# Computed values for crystals of three elements: band gap, density and mean nearest-neighbour distance

I calculated the band gap, density and mean nearest-neighbour distance of 13 crystals of three elements with B1WC, using VASP 6.6.1, and put the results in the table below.

```
crystal,structure,band gap (eV),density (g/cm³),mean nearest-neighbour distance (Å)
HfZnN2,P3m1,3.399,9.592,2.02
ZrZnN2,P3m1,3.248,6.368,2.03
ScInN2,P-4m2,2.385,5.310,2.10
CdSnO3,R3c,2.319,7.582,2.07
MgHfN2,R-3m,2.286,8.748,2.20
ScCuSe2,I-42d,2.126,4.679,2.45
Sn2SeS3,R-3m,1.629,4.823,2.58
MgTiN2,R-3m,1.389,4.352,2.09
AlCuS2,Pmn2_1,1.361,3.533,2.21
ZnCdO2,Cm,1.346,6.366,2.01
Sn2TeS3,R-3m,0.792,5.051,2.62
Sr3SiO,Imma,0.725,4.100,2.64
HgCdTe2,P3m1,0.669,6.935,2.80
```

The mean nearest-neighbour distance ranges from 2.01 Å for ZnCdO2 up to 2.80 Å for HgCdTe2. The band gap and the mean nearest-neighbour distance run against each other fairly well: a larger band gap mostly means a smaller mean nearest-neighbour distance, with some exceptions. I'd point to ScInN2 and ZnCdO2 as one exception. The band gap is 2.385 eV for ScInN2 and 1.346 eV for ZnCdO2, while the mean nearest-neighbour distance is 2.10 Å for ScInN2 and 2.01 Å for ZnCdO2, so the mean nearest-neighbour distance of ScInN2 is larger despite its larger band gap.